For 8 crystals of space group R-3c that contain oxygen, the table gives the band gap and lattice parameter c. The calculations used LDA as implemented in VASP 6.6.1.

```
crystal,band gap (eV),c (Å)
Al2O3,6.37,12.9148
YAlO3,5.06,12.4733
ScAlO3,3.97,12.2783
LaGaO3,3.96,13.1568
LaAlO3,3.90,12.9485
SrZrO3,3.69,13.9673
In2O3,1.27,14.3951
SeO3,0.83,12.2061
```

We find no clear link between the band gap and the lattice parameter c here. At 14.3951 Å, the lattice parameter c of In2O3 is the largest in the set. The lattice parameter c of SeO3 is the smallest, at 12.2061 Å.